### Survey of surface energy and work function in films with (100) faces

Here are 15 films with (100) faces with their surface energy and work function. Every value was computed with PBEsol, and the runs were done in SIESTA 5.4.2.

```
crystal         crystal structure    film  surface energy (J/m²)  work function (eV)
Ca2MgZnPd(100)               Imm2   6.5 Å                   1.02                2.66
TiCu(100)                  P4/nmm   6.2 Å                   2.56                3.14
Ti2Mo2CN(100)                Imm2   4.2 Å                   2.25                3.26
NbMo2(100)                   Fmmm   4.8 Å                   3.53                3.44
GaIn4Te5(100)                C2/m   6.2 Å                   0.41                4.06
V2SeS(100)                   Pmmn   4.8 Å                   1.22                4.07
Ta5MoC6(100)                 C2/m   9.4 Å                   3.56                4.12
TiW4(100)                    C2/m  12.8 Å                   3.85                4.15
TiPdSi2(100)               Pmn2_1   3.9 Å                   1.56                4.41
CoCuSi2(100)               Pmn2_1   5.1 Å                   2.17                4.42
TaNbN2(100)                  Imm2   7.2 Å                   3.76                4.58
GaNi2As(100)               Pmn2_1   5.1 Å                   1.69                4.60
WSiGe(100)                   I4mm   9.8 Å                   2.63                4.70
RuAsN(100)                 Pmn2_1   5.7 Å                   1.61                4.72
Rb2AgPdF6(100)             I4/mmm  12.2 Å                   0.48                5.23
```

In this table, the surface energy and the work function show no clear relation to each other. Of all the crystals, 3 contain palladium. Their mean surface energy is 1.02 J/m², against 2.44 J/m² for the remaining ones.